# Defect formation energy, density of states near the Fermi level and outward shift of the neighbours across point defects in crystals that contain silicon

For 11 point defects in crystals that contain silicon, the defect formation energy, density of states near the Fermi level and outward shift of the neighbours were calculated with r2SCAN, using VASP 6.6.1. The results are collected in the table that follows.

```
crystal,crystal structure,defect,defect formation energy (eV),DOS within 0.4 eV of the Fermi level (states/eV per atom),mean outward shift of neighbours (Å)
Si3Sn,P-6m2,"Sn vacancy, cell of 31 atoms",2.28,0.14,-0.825
Ta5Si3,I4/mcm,"Ta vacancy (4-fold site), cell of 31 atoms",1.72,0.34,-0.195
Si4GeSnC4,P3m1,"C vacancy (site 3 of 4), cell of 29 atoms",2.85,0.10,-0.195
Pt2MoSi3,Pmc2_1,"Mo vacancy, cell of 23 atoms",2.60,0.23,-0.075
Pd6Si2Ge,P-62m,"Pd vacancy (4-fold site), cell of 26 atoms",1.33,0.23,-0.074
CoNi3Si8,Pmmm,"Co-on-Ni antisite (site 2 of 2), cell of 24 atoms",-0.44,0.15,-0.021
Si3GeSnC3,Cm,"Si-on-Ge antisite, cell of 32 atoms",-0.18,0.07,-0.020
Co3NiSi8,Pm-3m,"Ni-on-Si antisite, cell of 24 atoms",1.23,0.37,0.020
HfTaSi2,P4/mmm,"Hf-on-Ta antisite, cell of 32 atoms",-1.20,0.45,0.039
ZrWSi,P-62m,"Zr-on-W antisite, cell of 27 atoms",-0.29,0.73,0.088
TaSiC2,R3m,"Ta-on-Si antisite, cell of 28 atoms",-0.42,0.31,0.143
```

Among these crystals, the Ta-on-Si antisite in TaSiC2 has the largest outward shift of the neighbours, at 0.143 Å, and the Sn vacancy in Si3Sn the smallest, at -0.825 Å. Where the defect formation energy is higher, the outward shift of the neighbours is generally smaller. One departure from the rule concerns the Ni-on-Si antisite in Co3NiSi8 and the Co-on-Ni antisite in CoNi3Si8. Although the Ni-on-Si antisite in Co3NiSi8 has the higher defect formation energy (1.23 eV, compared with -0.44 eV), its outward shift of the neighbours of 0.020 Å is larger than the -0.021 Å of the Co-on-Ni antisite in CoNi3Si8. One more counterexample is found in the Ta-on-Si antisite in TaSiC2 and the Hf-on-Ta antisite in HfTaSi2. Even though the Ta-on-Si antisite in TaSiC2 has the higher defect formation energy of the two (-0.42 eV versus -1.20 eV), the outward shift of the neighbours of the Ta-on-Si antisite in TaSiC2 is larger, at 0.143 Å compared with 0.039 Å. For the 3 members of the table that contain tin, the mean outward shift of the neighbours comes to -0.347 Å. The other crystals reach a mean of -0.009 Å. All defects are taken to be neutral. Their energies are given for atoms exchanged with the pure elements.